## Computed band gaps of some crystals of space group C2/m that contain oxygen

The table below lists the band gaps of 16 crystals of space group C2/m that contain oxygen, as calculated with PBE in CP2K 2026.2. The calculations use structures that had previously been relaxed with PBEsol. The mean atomic mass is not a result of the calculations. It follows directly from the chemical formula.

```
crystal    mean atomic mass (u)  band gap (eV)
HgSiO3                     55.3            0.6
Li2HfO3                    40.1            4.8
CdCu2SnO4                  52.8            0.0
V2Mn2O7                    29.4            0.0
Sc2O3                      27.6            3.6
Ta3NbO8                    63.6            0.0
Al2O3                      20.4            4.6
InCu7O4                    52.0            0.3
ZrHfO4                     55.6            4.3
Ti5NbO12                   29.1            0.0
ScAlCu2O4                  32.9            1.9
NaCrO2                     26.7            1.8
ScInCu2O4                  43.9            1.1
ScGaCu2O4                  38.2            1.3
Ti2TaNbO8                  41.5            0.0
LaYO3                      55.2            4.0
```

The mean atomic mass and the band gap of these crystals do not appear to be related in any clear way. Along ScAlCu2O4 1.9 eV, ScGaCu2O4 1.3 eV, ScInCu2O4 1.1 eV, where one element moves down its group while the rest stay the same, the band gap decreases step by step.

Although HgSiO3 and LaYO3 are almost alike in mean atomic mass (55.3 u against 55.2 u), they are clearly apart in band gap, with 0.6 eV and 4.0 eV. Averaged over the 3 crystals that contain niobium, the band gap is 0.0 eV. Over the remaining crystals it is 2.2 eV.